The calculations used PBEsol in GPAW and cover 13 crystals that contain indium. For each, the table gives the formation energy, density and volume per atom.

```
crystal,formation energy (eV/atom),density (g/cm³),volume per atom (Å³)
Zr2InCoAu (Cmmm),-0.56,10.1,18.2
In3Au (P6_3/mmc),-0.03,9.7,23.3
In7Cu2Ag2Au (P2),-0.03,9.4,19.9
In7Bi (P-6m2),0.02,8.0,26.2
InSb (Cmcm),-0.02,7.3,26.7
AlIn3 (Cu3Au type),0.11,6.6,23.3
In5CuSe8 (F-43m),-0.47,6.0,25.0
AlInSe3 (R32),-0.63,5.5,22.8
YSc4InN6 (Cm),-1.62,5.4,11.9
K2Ga3In3 (R3m),0.08,5.3,24.5
InBTeF4 (F-43m),-1.94,5.2,15.0
Sc2Al3InN6 (P31m),-1.21,4.1,12.5
Y2GaInS6 (P-6m2),-1.29,4.0,23.2
```

InSb shows the largest volume per atom, 26.7 Å³. At the other end, YSc4InN6 has the smallest volume per atom, 11.9 Å³. On the whole, the formation energy and the volume per atom rise together, with a higher formation energy mostly matching a larger volume per atom. A departure from this pattern appears for Zr2InCoAu and Y2GaInS6. The formation energy is higher for Zr2InCoAu (-0.56 eV/atom) than for Y2GaInS6 (-1.29 eV/atom), yet the volume per atom is smaller for Zr2InCoAu (18.2 Å³) than for Y2GaInS6 (23.2 Å³).